This exercise uses calculated data for 14 crystals that contain arsenic. The table gives lattice thermal conductivity at 300 K, minimum optical phonon frequency, band gap and mean nearest-neighbour distance, obtained with r2SCAN in the unnamed plane-wave code.

```
crystal	lattice thermal conductivity at 300 K (W/(m K))	min. optical phonon at Γ (cm⁻¹)	band gap (eV)	mean nearest-neighbour distance (Å)
AsO2 (C2/c)	7	74.8	2.614	1.83
GaAl3As4 (R3m)	47	57.5	1.698	2.46
Al3AsP2 (P-4m2)	49	77.3	1.676	2.39
Al5Sb3As2 (Imm2)	39	61.3	1.277	2.53
Ga6As5P (P3m1)	32	41.0	1.049	2.43
GaInAsP (Pmc2_1)	26	54.5	0.961	2.43
AlGaIn2As4 (P-4m2)	20	53.0	0.733	2.52
AlInBAs3 (Cm)	22	71.7	0.640	2.25
In5As4P (Imm2)	24	46.7	0.244	2.61
Ga2In2Bi3As (Pmm2)	4	26.4	0.000	2.72
CuGeAsSe (R3m)	14	56.6	0.000	2.37
AlGaBiAs (P3m1)	9	28.6	0.000	2.56
Ga4In2Sb3As3 (P3m1)	15	28.9	0.000	2.55
In6SbAs3P2 (P3m1)	13	26.9	0.000	2.62
```

The highest minimum optical phonon frequency in the table belongs to Al3AsP2, at 77.3 cm⁻¹. The lowest belongs to Ga2In2Bi3As, at 26.4 cm⁻¹. A tendency appears when we sort by the mean nearest-neighbour distance. As the mean nearest-neighbour distance becomes larger, the minimum optical phonon frequency mostly becomes lower.

An exception to the trend: Al5Sb3As2 has a larger mean nearest-neighbour distance than Ga6As5P (2.53 Å against 2.43 Å), but a higher minimum optical phonon frequency (61.3 cm⁻¹ against 41.0 cm⁻¹). We find the same kind of exception for Al3AsP2 and AlInBAs3. Here Al3AsP2 has the larger mean nearest-neighbour distance, 2.39 Å compared with 2.25 Å. Its minimum optical phonon frequency should then follow the tendency. Instead, the minimum optical phonon frequency of Al3AsP2 is higher, at 77.3 cm⁻¹ compared with 71.7 cm⁻¹ for AlInBAs3. Compare AlGaIn2As4 and Ga4In2Sb3As3. Their mean nearest-neighbour distances are nearly equal, 2.52 Å and 2.55 Å. Their minimum optical phonon frequencies differ clearly, 53.0 cm⁻¹ against 28.9 cm⁻¹.